# On the electron affinity and band gap of sheets that contain platinum

For 9 sheets that contain platinum, the table gives the electron affinity and band gap as calculated with LDA in GPAW 26.7.0. Relaxation of the crystal structures had been done with PBE+D3(BJ) before the present calculations.

```
crystal                       form  electron affinity (eV)  band gap (eV)
PtS2         turned 180°, S over S                    5.00          1.267
Pt2SnSe6              single layer                    4.62          0.981
PtSnS4                    3 layers                    5.20          0.980
PtSnSe4               single layer                    4.81          0.790
HfPt2Se6              single layer                    4.76          0.632
PtPBr                     3 layers                    4.91          0.446
TiPtSnSe6             single layer                    5.08          0.400
PtTe2      turned 180°, Te over Te                    4.39          0.340
Pt3Se4S2                  2 layers                    4.93          0.306
```

Of the crystals in the table, PtS2 has the largest band gap, 1.267 eV, and Pt3Se4S2 the smallest band gap, 0.306 eV. No tendency connects the band gap with the electron affinity among these crystals.